**Maximum zone-centre phonon frequency without LO shift, elastic constant C44, elastic constant C12 and Young's modulus of crystals that contain silicon**

We calculated the maximum zone-centre phonon frequency without LO shift, elastic constant C44, elastic constant C12 and Young's modulus of 14 crystals that contain silicon with GFN1-xTB in tblite. The table gives the values.

| crystal | structure | max. phonon at Γ, no LO shift (cm⁻¹) | C44 (GPa) | C12 (GPa) | Young's modulus (GPa) |
|---|---|---|---|---|---|
| TiSi5N8 | R-3m | 776 | 150.7 | 107 | 395.7 |
| Si4GePbN8 | F-43m | 804 | 151.7 | 114 | 324.6 |
| NbSi5C6 | P3m1 | 821 | 72.9 | 120 | 252.8 |
| NbSi4C5 | I-4m2 | 755 | 94.7 | 68 | 230.7 |
| TiSi3C4 | P-4m2 | 767 | 83.8 | 75 | 222.7 |
| TiSi5N8 | I-4 | 796 | 101.8 | 168 | 213.5 |
| Si5Ge2SnC4 | P3m1 | 826 | 39.8 | 68 | 150.5 |
| Ti3SiC4 | P-43m | 738 | 48.7 | 149 | 119.5 |
| Si7Sn | P-4m2 | 456 | 44.8 | 40 | 100.0 |
| Si3Ge3SnC | P3m1 | 768 | 27.6 | 71 | 87.3 |
| Si3Sn | R3m | 458 | 27.6 | 50 | 84.4 |
| Si4Ge5Pb | I-4m2 | 317 | 36.1 | 36 | 80.8 |
| Si2Ge5Sn3 | R3m | 380 | 22.4 | 47 | 65.8 |
| SiGe6Sn3 | R3m | 363 | 23.8 | 52 | 64.8 |

The maximum zone-centre phonon frequency without LO shift and the Young's modulus mostly rose together: crystals with a higher maximum zone-centre phonon frequency without LO shift generally showed a higher Young's modulus. Si5Ge2SnC4 did not follow this tendency. Its maximum zone-centre phonon frequency without LO shift was higher than that of TiSi5N8 (R-3m) (826 cm⁻¹ against 776 cm⁻¹), yet its Young's modulus was lower, at 150.5 GPa against 395.7 GPa. In this set, the maximum zone-centre phonon frequency without LO shift was highest for Si5Ge2SnC4, with 826 cm⁻¹, and lowest for Si4Ge5Pb, with 317 cm⁻¹. A mean maximum zone-centre phonon frequency without LO shift of 779 cm⁻¹ was found for the 6 crystals that contain carbon, and one of 544 cm⁻¹ for all others. Although their maximum zone-centre phonon frequency without LO shift was almost equal, at 767 cm⁻¹ for TiSi3C4 and 768 cm⁻¹ for Si3Ge3SnC, the Young's modulus differed clearly, with 222.7 GPa for TiSi3C4 and 87.3 GPa for Si3Ge3SnC.